**Calculated mean nearest-neighbour distance and surface energy of films with (001) faces that contain platinum**

The following table summarizes the mean nearest-neighbour distance and surface energy calculated for 12 films with (001) faces that contain platinum, where every calculation used SevenNet-l3i5 in SevenNet.

| crystal | crystal structure | film | mean nearest-neighbour distance (Å) | surface energy (J/m²) |
|---|---|---|---|---|
| Pt(001) | fcc | 9.9 Å | 2.79 | 1.6 |
| Pd3Pt2(001) | Immm | 13.9 Å | 2.73 | 1.3 |
| Pt2Mo(001) | Immm | 8.4 Å | 2.72 | 2.0 |
| PdPtTe4(001) | P2_1/c | 6.6 Å | 2.72 | 0.1 |
| NbPt8(001) | I4/mmm | 7.8 Å | 2.72 | 1.7 |
| PtSb2(001) | Pa-3 | 13.1 Å | 2.68 | 0.6 |
| CoPt(001) | P2/m | 12.9 Å | 2.56 | 1.9 |
| Cu4Pt(001) | Immm | 6.5 Å | 2.55 | 1.9 |
| PtGe(001) | Pnma | 9.2 Å | 2.52 | 0.9 |
| PtGe2(001) | Pnnm | 11.7 Å | 2.49 | 0.9 |
| PtSi(001) | Pnma | 8.9 Å | 2.45 | 1.3 |
| Fe2CoPt(001) | Cmcm | 4.1 Å | 2.37 | 1.4 |

The mean nearest-neighbour distance does not follow the surface energy in any evident way across this set. Among the crystals in the table, Pt(001) has the largest mean nearest-neighbour distance (2.79 Å), whereas Fe2CoPt(001) has the smallest (2.37 Å).